The table collects calculated volume per atom, lattice parameter c, Fermi velocity and density of states near the Fermi level for 9 crystals of the WC type. The method was r2SCAN, and the unnamed program.

| crystal | volume per atom (Å³) | c (Å) | mean Fermi velocity (×10⁵ m/s) | DOS within 0.2 eV of the Fermi level (states/eV per atom) |
|---|---|---|---|---|
| NbCu | 15.144 | 4.65 | 5.288 | 0.762 |
| RuMo | 14.522 | 4.43 | 5.299 | 0.843 |
| AlRh | 13.950 | 3.82 | 5.354 | 0.663 |
| MoSb | 19.740 | 3.57 | 5.607 | 0.430 |
| GeS | 19.794 | 3.52 | 7.140 | 0.267 |
| AuPt | 16.396 | 4.83 | 8.064 | 0.453 |
| InPd | 18.343 | 4.12 | 8.134 | 0.426 |
| InP | 21.602 | 3.40 | 8.785 | 0.440 |
| SiC | 8.982 | 2.55 | 11.457 | 0.258 |

There is a tendency for density of states near the Fermi level and Fermi velocity to run in opposite directions: a higher density of states near the Fermi level generally comes with a lower Fermi velocity. Not every pair fits, however. For InP and GeS the density of states near the Fermi level is 0.440 states/eV per atom and 0.267 states/eV per atom, and the Fermi velocity is 8.785 ×10⁵ m/s and 7.140 ×10⁵ m/s, so the higher density of states near the Fermi level here goes with the higher Fermi velocity.

The comparison of AuPt with MoSb provides a further case. For AuPt the density of states near the Fermi level is 0.453 states/eV per atom, which is higher than the 0.430 states/eV per atom found for MoSb, and yet the Fermi velocity of AuPt, at 8.064 ×10⁵ m/s, is higher than that of MoSb, at 5.607 ×10⁵ m/s. The density of states near the Fermi level ranges from 0.258 states/eV per atom for SiC to 0.843 states/eV per atom for RuMo. A similar density of states near the Fermi level does not mean a similar Fermi velocity. For MoSb the values are 0.430 states/eV per atom and 5.607 ×10⁵ m/s, for InPd they are 0.426 states/eV per atom and 8.134 ×10⁵ m/s.